What the table holds is the Young's modulus, basal-plane Drude plasma energy and basal-plane product of resistivity and mean free path of 10 crystals of space group P4/nmm, and every value comes from an r2SCAN calculation run in the unnamed plane-wave code.

```
crystal	Young's modulus (GPa)	basal-plane Drude plasma energy (eV)	basal-plane product of resistivity and mean free path (×10⁻¹⁶ Ω m²)
LaGaRu	70.79	2.15	37.4
LaRuC	79.33	3.42	14.1
YTiGa	110.01	2.88	17.1
TiRuGe	155.59	3.41	20.2
TaRuGe	189.02	4.43	11.4
NbMo	215.20	8.12	6.7
WSiAs	222.62	4.70	11.3
RuSiGe	228.05	3.12	26.6
TaNbN	300.66	6.40	7.1
HfNbN	304.43	4.71	12.1
```

Nothing in the table has a Young's modulus above that of HfNbN, 304.43 GPa, or below that of LaGaRu, 70.79 GPa. Broadly, crystals with a higher Young's modulus also have a higher basal-plane Drude plasma energy, though not every pair follows this. Not every pair fits. With 228.05 GPa, RuSiGe has a higher Young's modulus than TaRuGe (189.02 GPa), and still its basal-plane Drude plasma energy of 3.12 eV is lower than that of TaRuGe, 4.43 eV. If we take just the 3 crystals that contain niobium, their Young's modulus averages 273.43 GPa, against 150.77 GPa for the other crystals.